The transverse speed of sound, density and elastic constant C12 shown here for 20 crystals of three elements were obtained by calculation, with PET-OMat-S as the method and UPET 0.3.1 as the program. The mean atomic mass in the table is taken from the formula rather than from the calculations.

```
crystal          structure  mean atomic mass (u)  transverse speed of sound (km/s)  density (g/cm³)  C12 (GPa)
NbW2Mo                P4mm                   139                               2.7            13.97     169.93
TiNb3N4               R-3m                    48                               3.6             7.43     167.03
TiCr4C5               R-3m                    32                               5.3             5.98     154.74
AlGaRu2            Heusler                    75                               3.2             9.04     154.09
TiNb3Co8              P3m1                    67                               3.2             8.80     129.88
LaMn4In8            I4/mmm                    98                               2.3             8.45     129.58
MgSnO3                 R-3                    38                               3.7             5.41     112.62
TiCo2Sn            Heusler                    71                               3.3             8.39     104.33
HfGeO4               I-4m2                    53                               2.9             6.92     101.56
InNi2Sb             P4/mmm                    88                               1.1             9.01     100.86
KTaO3     cubic perovskite                    54                               4.2             6.82      72.94
CuAgSn        half-Heusler                    97                               1.6             8.12      65.66
ScVHg                 I4mm                    99                               2.0             8.56      61.91
LaZnAg               P-6m2                   104                               1.5             7.23      53.25
La2Co2I              P-6m2                   105                               1.9             6.76      44.18
Ga2BP3               I-4m2                    41                               4.1             3.85      35.58
MgMnTe2              P-3m1                    84                               1.9             5.38      34.25
Cd2TeSe               P3m1                   108                               1.6             5.42      31.42
GaAlP2               P-4m2                    40                               3.9             3.16      27.33
Rb3SbSe4             I-42m                    87                               0.8             2.96       9.56
```

There is an inverse tendency here: a higher mean atomic mass usually comes with a lower transverse speed of sound. NbW2Mo does not fit this tendency: its mean atomic mass is higher than that of Rb3SbSe4 (139 u against 87 u), yet its transverse speed of sound is higher (2.7 km/s against 0.8 km/s). La2Co2I and InNi2Sb also fail to follow the pattern. The values 105 u and 88 u give La2Co2I the higher mean atomic mass, but La2Co2I reaches a transverse speed of sound of 1.9 km/s, which is higher than the 1.1 km/s of InNi2Sb. If we separate out the 4 crystals that contain titanium, their mean transverse speed of sound is 3.9 km/s, against 2.5 km/s for the rest. The highest transverse speed of sound in the table belongs to TiCr4C5, at 5.3 km/s, and the lowest to Rb3SbSe4, at 0.8 km/s.